### Crystals that contain hafnium and their elastic constant C33, elastic constant C11 and Young's modulus

Below you'll find 13 crystals that contain hafnium with their elastic constant C33, elastic constant C11 and Young's modulus. These are calculated values. The method was MACE-MPA-0, run in MACE.

| crystal | structure | C33 (GPa) | C11 (GPa) | Young's modulus (GPa) |
|---|---|---|---|---|
| HfTaC2 | P4/mmm | 679 | 633.8 | 560.5 |
| HfTi2CN2 | P-3m1 | 447 | 503.9 | 433.3 |
| HfVCN | P4/mmm | 551 | 453.8 | 398.9 |
| ZrHfTiN3 | P3m1 | 418 | 438.2 | 347.2 |
| HfTaB2 | P4/mmm | 543 | 392.8 | 345.1 |
| ZrHfTi2N4 | P4/mmm | 489 | 433.9 | 334.8 |
| Hf5CrN6 | P4/mmm | 499 | 419.7 | 295.2 |
| Hf3NbO8 | P4/mmm | 564 | 404.5 | 271.1 |
| Hf2Ti2CN | I-4m2 | 218 | 344.4 | 234.2 |
| Mg2HfTiO6 | R3 | 237 | 294.6 | 201.3 |
| Ba3HfPb2O9 | P4/mmm | 222 | 221.2 | 165.3 |
| Hf4WSi5 | R-3m | 155 | 170.0 | 121.6 |
| ZrHfTiGeO8 | I-4 | 282 | 360.2 | 88.8 |

Crystals with a higher Young's modulus mostly have a higher elastic constant C11 as well. It is a tendency, not a strict rule. HfTaB2 and Hf5CrN6 go against this. HfTaB2 has the higher Young's modulus, 345.1 GPa against 295.2 GPa. Yet its elastic constant C11 is lower, 392.8 GPa against 419.7 GPa.